### Computed values for crystals of three elements: mean nearest-neighbour distance, density of states near the Fermi level and density

This table collects the calculated mean nearest-neighbour distance, density of states near the Fermi level and density of 12 crystals of three elements. All values come from LDA calculations carried out in GPAW.

| crystal | structure | mean nearest-neighbour distance (Å) | DOS within 0.2 eV of the Fermi level (states/eV per atom) | density (g/cm³) |
|---|---|---|---|---|
| Nb2W2Mo | C2/m | 2.69 | 0.51 | 13.61 |
| Hf2TaC3 | P-3m1 | 2.25 | 0.23 | 13.77 |
| Al3CoNi2 | P-3m1 | 2.43 | 0.62 | 6.31 |
| Zr3Ga3In2 | P-6m2 | 2.86 | 0.59 | 7.57 |
| RbLuCd6 | C2/m | 2.89 | 0.49 | 7.91 |
| Ba2FeI6 | Fm-3m | 2.82 | 0.83 | 6.17 |
| Sc3Ga3In2 | P-6m2 | 2.87 | 0.85 | 6.03 |
| Nb2MoN3 | P-6m2 | 2.17 | 0.36 | 8.84 |
| CuAgSn | I4/mmm | 2.66 | 0.31 | 9.34 |
| SnTeSe | R3m | 2.90 | 0.59 | 6.87 |
| Hf2AsC | R-3m | 2.40 | 0.36 | 12.15 |
| Ni2TeSe | P4mm | 2.36 | 0.84 | 7.76 |

Of the crystals listed, Sc3Ga3In2 has the highest density of states near the Fermi level (0.85 states/eV per atom) and Hf2TaC3 the lowest density of states near the Fermi level (0.23 states/eV per atom). On the whole, a higher density goes with a lower density of states near the Fermi level. Nb2W2Mo is an exception: its density is higher than that of Nb2MoN3 (13.61 g/cm³ against 8.84 g/cm³), yet its density of states near the Fermi level is higher (0.51 states/eV per atom against 0.36 states/eV per atom).